## Crystals of four elements, computed elastic constant C44 and Young's modulus

This table holds calculated elastic constant C44 and Young's modulus for 10 crystals of four elements. The calculations used PET-MAD-S 1.6 as implemented in UPET.

| crystal | structure | C44 (GPa) | Young's modulus (GPa) |
|---|---|---|---|
| CsLiTeO4 | I-4 | 7.21 | 31.04 |
| K2Sn2CS | P3m1 | 8.70 | 46.46 |
| La2Pd3IrSi4 | P4mm | 54.31 | 113.48 |
| Y2ScAlN4 | R3m | 122.41 | 263.41 |
| Al2GaInSb4 | P3m1 | 20.41 | 65.80 |
| Rb2NaBiF6 | P4/mmm | 9.27 | 48.61 |
| Mg2Cd2HgTe5 | R3m | 8.88 | 27.64 |
| Mg2ZnHgTe4 | R3m | 12.36 | 38.90 |
| HfTa2NbC4 | R3m | 202.73 | 384.26 |
| Ba2HfNbO6 | P4/mmm | 91.79 | 259.16 |

Of all entries, HfTa2NbC4 shows the highest elastic constant C44 (202.73 GPa) and CsLiTeO4 the lowest elastic constant C44 (7.21 GPa). In most cases, the elastic constant C44 is higher where the Young's modulus is higher. CsLiTeO4 runs against this: its Young's modulus is higher than that of Mg2Cd2HgTe5 (31.04 GPa against 27.64 GPa), yet its elastic constant C44 is lower (7.21 GPa against 8.88 GPa). The mean elastic constant C44 is 9.48 GPa among the 3 crystals that contain tellurium and 72.80 GPa among the others.